# Calculated Poisson's ratio, elastic constant C44, elastic constant C12 and longitudinal speed of sound of crystals of the Cu3Au type

For 14 crystals of the Cu3Au type, the Poisson's ratio, elastic constant C44, elastic constant C12 and longitudinal speed of sound given here were calculated with PW91, using SIESTA.

```
crystal  Poisson's ratio  C44 (GPa)  C12 (GPa)  longitudinal speed of sound (km/s)
YIn3              0.3099         25         39                               3.472
ScIn3             0.3336         20         41                               3.478
LuIn3             0.3242         22         41                               3.088
Cu3Pt             0.3592         73        142                               4.293
Cu3Pd             0.3600         78        143                               4.831
NiCu3             0.3552         98        148                               5.049
LiPt3             0.3124        102        148                               4.151
Pt3Pb             0.3793         57        150                               3.535
AgPt3             0.3671         77        172                               3.899
Ni3Si             0.2908        145        181                               7.007
ZnPt3             0.3610         90        184                               4.079
TaCo3             0.2748        176        194                               5.907
TaIr3             0.2443        248        228                               5.327
TaRu3             0.3029        174        230                               5.841
```

The highest elastic constant C12 in the table belongs to TaRu3 (230 GPa), the lowest to YIn3 (39 GPa). Taken as a whole, the data suggest that a higher elastic constant C44 is usually accompanied by a higher elastic constant C12. An exception is Cu3Pd compared with Pt3Pb: its elastic constant C44 is higher, 78 GPa against 57 GPa, yet its elastic constant C12, 143 GPa, is lower than the 150 GPa of Pt3Pb. Separating the 3 crystals that contain indium from the others gives mean elastic constant C12 values of 40 GPa and 175 GPa respectively.